The table lists maximum atomic spin moments for 20 crystals that contain sulfur, calculated with SCAN in VASP 6.6.1. The calculations use structures relaxed with PBEsol. Mean atomic masses are taken from the formulas, not from the calculations.

```json
[
  {"crystal": "BaFe2S2O", "structure": "Pmmn", "mean atomic mass (u)": 54.9, "max. spin moment of an atom (μB)": 3.475},
  {"crystal": "FeCu6GeS8", "structure": "F-43m", "mean atomic mass (u)": 47.9, "max. spin moment of an atom (μB)": 3.193},
  {"crystal": "CoAg2SnS4", "structure": "I-42m", "mean atomic mass (u)": 65.2, "max. spin moment of an atom (μB)": 2.263},
  {"crystal": "MnS2", "structure": "Pa-3", "mean atomic mass (u)": 39.7, "max. spin moment of an atom (μB)": 1.150},
  {"crystal": "CaFe2S2O", "structure": "Pmmn", "mean atomic mass (u)": 38.6, "max. spin moment of an atom (μB)": 3.419},
  {"crystal": "Mn2TeS", "structure": "R-3m", "mean atomic mass (u)": 67.4, "max. spin moment of an atom (μB)": 4.036},
  {"crystal": "MnCoS", "structure": "P-43m", "mean atomic mass (u)": 48.6, "max. spin moment of an atom (μB)": 3.712},
  {"crystal": "TlFeNiS2", "structure": "I-4m2", "mean atomic mass (u)": 76.6, "max. spin moment of an atom (μB)": 2.725},
  {"crystal": "Mn2SeS", "structure": "P3m1", "mean atomic mass (u)": 55.2, "max. spin moment of an atom (μB)": 4.474},
  {"crystal": "MnS2", "structure": "Fd-3m", "mean atomic mass (u)": 39.7, "max. spin moment of an atom (μB)": 2.942},
  {"crystal": "MnCoS", "structure": "half-Heusler", "mean atomic mass (u)": 48.6, "max. spin moment of an atom (μB)": 3.624},
  {"crystal": "MnAu2SnS4", "structure": "I-42m", "mean atomic mass (u)": 87.0, "max. spin moment of an atom (μB)": 4.203},
  {"crystal": "Cr2CuS4", "structure": "spinel", "mean atomic mass (u)": 42.3, "max. spin moment of an atom (μB)": 2.850},
  {"crystal": "SrFe2S2O", "structure": "Pmmn", "mean atomic mass (u)": 46.6, "max. spin moment of an atom (μB)": 3.461},
  {"crystal": "Cr4AlCuS8", "structure": "F-43m", "mean atomic mass (u)": 39.6, "max. spin moment of an atom (μB)": 2.949},
  {"crystal": "CoCu2SnS4", "structure": "Fmm2", "mean atomic mass (u)": 54.1, "max. spin moment of an atom (μB)": 2.205},
  {"crystal": "TlFeNiTeS", "structure": "C222_1", "mean atomic mass (u)": 95.7, "max. spin moment of an atom (μB)": 2.829},
  {"crystal": "KMnAuS2", "structure": "I-4m2", "mean atomic mass (u)": 71.0, "max. spin moment of an atom (μB)": 4.316},
  {"crystal": "KMnCuS2", "structure": "I-4m2", "mean atomic mass (u)": 44.3, "max. spin moment of an atom (μB)": 4.222},
  {"crystal": "LaCrAsS", "structure": "P4/nmm", "mean atomic mass (u)": 74.5, "max. spin moment of an atom (μB)": 3.423}
]
```

In this set, the mean atomic mass does not follow the maximum atomic spin moment in any clear way. Down the group, the maximum atomic spin moment grows steadily: CaFe2S2O 3.419 μB, SrFe2S2O 3.461 μB, BaFe2S2O 3.475 μB. The maximum atomic spin moment is largest for Mn2SeS, at 4.474 μB, and smallest for MnS2 (Pa-3), at 1.150 μB.

Some of these crystals exist only on paper, and calculations of this kind cannot show which of them can be made.